Calculated band gaps of crystals that contain arsenic

For this exercise we took 15 crystals that contain arsenic and calculated their band gaps with MVS, using VASP 6.6.1. The results are in the table. We did not relax the structures in this step. They had already been relaxed with r2SCAN. The column with the mean atomic mass was taken from the formulas, not from the calculations.

| crystal | structure | mean atomic mass (u) | band gap (eV) |
|---|---|---|---|
| Al2BAsP2 | P3m1 | 34 | 1.15 |
| LiZnAs | half-Heusler | 49 | 1.79 |
| AlAs | zinc blende | 51 | 2.18 |
| Ga2CuAsS2 | I-4m2 | 57 | 0.92 |
| Ag3AsO4 | R3c | 58 | 0.57 |
| GaAlAs2 | P3m1 | 62 | 2.05 |
| Al5Sb3As2 | Imm2 | 65 | 1.60 |
| ScZnAsSe | R3m | 66 | 2.30 |
| Al2GaIn2As5 | R3m | 73 | 1.61 |
| AlCdAsSe | R3m | 73 | 2.48 |
| In5AsP4 | Imm2 | 77 | 1.71 |
| CdGeAs2 | I-42d | 84 | 1.17 |
| AlHgAsSe | R3m | 95 | 1.69 |
| ZnTlAsSe | R3m | 106 | 0.70 |
| In5Sb3As2 | Imm2 | 109 | 1.05 |

Of all the crystals, AlCdAsSe had the largest band gap (2.48 eV), while Ag3AsO4 had the smallest (0.57 eV). In this set of crystals, the band gap told us little about the mean atomic mass. We saw no clear pattern between them. With a band gap of 1.15 eV, Al2BAsP2 was almost level with CdGeAs2 at 1.17 eV. The mean atomic mass, however, was 34 u for Al2BAsP2 and 84 u for CdGeAs2. Among the crystals, 7 contain aluminium. Their mean band gap was 1.82 eV, while the others had a mean band gap of 1.28 eV.